This table collects elastic constant C12 and transverse speed of sound for 17 crystals of two elements, all obtained from LDA calculations in VASP.

```
crystal     structure  C12 (GPa)  transverse speed of sound (km/s)
In2Cd    antifluorite         45                              0.94
HgF2         fluorite         95                              1.48
Pt3Pb      Cu3Au type        196                              1.65
Li2Y      cubic Laves         20                              1.87
ZnPt3      Cu3Au type        227                              2.13
Mg2Pb    antifluorite         28                              2.14
LiPt7           Fm-3m        222                              2.25
GeSe              R3m         27                              2.53
LaS         rock salt         25                              2.75
Li3Ga           Fm-3m         26                              2.80
Si3Sn            R-3m         50                              3.52
TiRu        CsCl type        137                              3.63
SiGe         wurtzite         48                              3.84
WO3         ReO3 type         49                              4.34
NbO             Pm-3m        108                              4.69
MgH2           rutile         45                              4.74
Be5Co           F-43m         73                              6.26
```

Of all entries, Be5Co has the highest transverse speed of sound (6.26 km/s). The lowest belongs to In2Cd (0.94 km/s). In this table, the elastic constant C12 and the transverse speed of sound show no clear relation. For the 3 crystals that contain platinum, the mean transverse speed of sound is 2.01 km/s, compared with 3.25 km/s for the others.